I ran r2SCAN calculations in GPAW for 9 films with (110) faces, and the table gives the resulting surface energy, minimum direct gap and ionisation energy.

```
crystal      crystal structure    film  surface energy (J/m²)  minimum direct gap (eV)  ionisation energy (eV)
BP(110)            zinc blende   9.6 Å                  2.088                    1.779                   5.768
SiGeO4(110)             C222_1  14.9 Å                  1.120                    5.045                   8.593
ScAsO4(110)           I4_1/amd   9.5 Å                  0.960                    4.115                   8.227
ZnSiP2(110)              I-42d   3.8 Å                  0.781                    1.760                   6.055
Nb2O5(110)                C2/m  11.0 Å                  0.741                    2.902                   6.969
ZnF2(110)               rutile  13.6 Å                  0.559                    3.745                   8.469
InSb(110)          zinc blende   9.4 Å                  0.443                    1.090                   4.797
KCl(110)             CsCl type  10.6 Å                  0.236                    5.092                   5.854
CuCl(110)          zinc blende   3.8 Å                  0.144                    1.759                   4.801
```

InSb(110) shows the smallest minimum direct gap (1.090 eV), and KCl(110) the largest (5.092 eV). There is a general tendency for the ionisation energy to be higher in crystals whose minimum direct gap is larger, with some departures. One departure from the trend: KCl(110) has a larger minimum direct gap than ZnF2(110) (5.092 eV versus 3.745 eV), while its ionisation energy is lower (5.854 eV versus 8.469 eV).